## Calculated density, formation energy and mean nearest-neighbour distance of crystals that contain antimony

Using PBEsol in VASP 6.6.1, we calculated the density, formation energy and mean nearest-neighbour distance of 10 crystals that contain antimony, and the results are collected in the table below. Mean atomic masses come straight from the formulae rather than from the calculations.

```
crystal             density (g/cm³)  formation energy (eV/atom)  mean nearest-neighbour distance (Å)  mean atomic mass (u)
Ca3SbP (Pmm2)                   2.7                       -0.89                               2.9014                 54.59
Zr4Al2SbP (Pm)                  6.2                       -0.77                               2.6676                 71.45
SbSI (P2_1/m)                   4.8                       -0.43                               2.7091                 93.57
AlGa7Sb2P6 (Pm)                 4.4                       -0.28                               2.3881                 59.03
Ga2InSbP2 (I-4m2)               4.9                       -0.19                               2.4663                 73.00
Bi2Sb2Te5Se (Cm)                7.2                       -0.18                               2.9889                137.85
Al2In5Sb2As5 (R3m)              5.2                       -0.18                               2.5882                 89.01
In8SbAs4P3 (R3m)                5.3                       -0.16                               2.5974                 89.56
In5Ni3Sn3Sb (Amm2)              7.8                       -0.11                               2.6602                102.34
GaIn2Sb3 (Cm)                   5.7                       -0.08                               2.7241                110.77
```

No crystal in the table has a density above that of In5Ni3Sn3Sb, which comes to 7.8 g/cm³, and none falls below that of Ca3SbP, at 2.7 g/cm³. The density and the mean atomic mass move together for most of these crystals, a higher density generally coming with a higher mean atomic mass.

One pair that breaks the pattern is Zr4Al2SbP and SbSI. Although Zr4Al2SbP has a higher density (6.2 g/cm³, compared with 4.8 g/cm³ for SbSI), its mean atomic mass is lower (71.45 u, compared with 93.57 u). The volume per atom explains why SbSI falls behind Zr4Al2SbP on density despite its heavier atoms. At 32.182 Å³ against 19.110 Å³, the extra room more than offsets the extra mass. Averaged over the 5 crystals that contain phosphorus, the density is 4.7 g/cm³. For the others, it is 6.1 g/cm³.